Here are 6 selenium vacancies in crystals that contain selenium with their density of states near the Fermi level, maximum shift of a host atom, defect formation energy and outward shift of the neighbours. Every value was computed with r2SCAN+rVV10, and the runs were done in the unnamed plane-wave code.

| crystal | crystal structure | defect | DOS within 0.4 eV of the Fermi level (states/eV per atom) | max. shift of a host atom (Å) | defect formation energy (eV) | mean outward shift of neighbours (Å) |
|---|---|---|---|---|---|---|
| TaW3Te4Se4 | P3m1 | Se vacancy (site 3 of 4), cell of 35 atoms | 0.339 | 1.8 | 3.5 | 0.51 |
| TaMoSe4 | Cm | Se vacancy (site 2 of 4), cell of 35 atoms | 0.407 | 0.5 | 3.0 | 0.20 |
| PdSe2 | Pa-3 | Se vacancy, cell of 23 atoms | 0.570 | 0.1 | 1.2 | 0.00 |
| TaWSe2S2 | P3m1 | Se vacancy (next to 3 Ta), cell of 23 atoms | 0.193 | 0.4 | 2.4 | 0.17 |
| NbWSe4 | P-6m2 | Se vacancy (next to 3 Nb), cell of 23 atoms | 0.221 | 0.4 | 2.4 | 0.18 |
| VCrP2Se8 | C2 | Se vacancy (site 2 of 4), cell of 35 atoms | 0.167 | 0.3 | 1.8 | 0.00 |

Sorting the table by defect formation energy shows that the outward shift of the neighbours mostly increases along with it, in the sense that a higher defect formation energy tends to go with a larger outward shift of the neighbours. Splitting the table helps here: crystals that contain tantalum (3 of them) average 0.29 Å in outward shift of the neighbours, the remaining ones 0.06 Å. The energies below are for neutral defects, taking the pure elements as the source and sink of atoms.